For 8 crystals of space group P-4m2 that contain selenium, the band gaps were calculated with G0W0@PBE using ABINIT 10.8.3, and the results are collected in the table below. Note on method: the structures were relaxed with PBEsol ahead of, and independently of, the calculations reported here. Of the quantities tabulated, only the mean atomic mass is obtained from the formula rather than calculated.

| crystal | mean atomic mass (u) | band gap (eV) |
|---|---|---|
| Be2SeS | 32.26 | 3.77 |
| Mg2SeS | 39.91 | 4.35 |
| Zn2SeS | 60.45 | 2.54 |
| CsKMgSe2 | 70.85 | 2.86 |
| Cd2SeS | 83.96 | 1.57 |
| Zn2TeSe | 84.33 | 1.65 |
| CsKCdSe2 | 88.47 | 1.97 |
| ZrHfSe4 | 97.60 | 0.69 |

As a rule, though not without exceptions, the crystals with a higher mean atomic mass are those with a smaller band gap. CsKCdSe2 and Cd2SeS illustrate an exception: the mean atomic mass of CsKCdSe2 (88.47 u) is higher than that of Cd2SeS (83.96 u), but the band gap of CsKCdSe2 (1.97 eV) is larger than that of Cd2SeS (1.57 eV). Among the crystals that contain sulfur, 4 in all, the mean band gap comes to 3.06 eV, whereas the other entries give a mean of 1.79 eV. In terms of band gap, Mg2SeS (4.35 eV) and ZrHfSe4 (0.69 eV) mark the two ends of the range.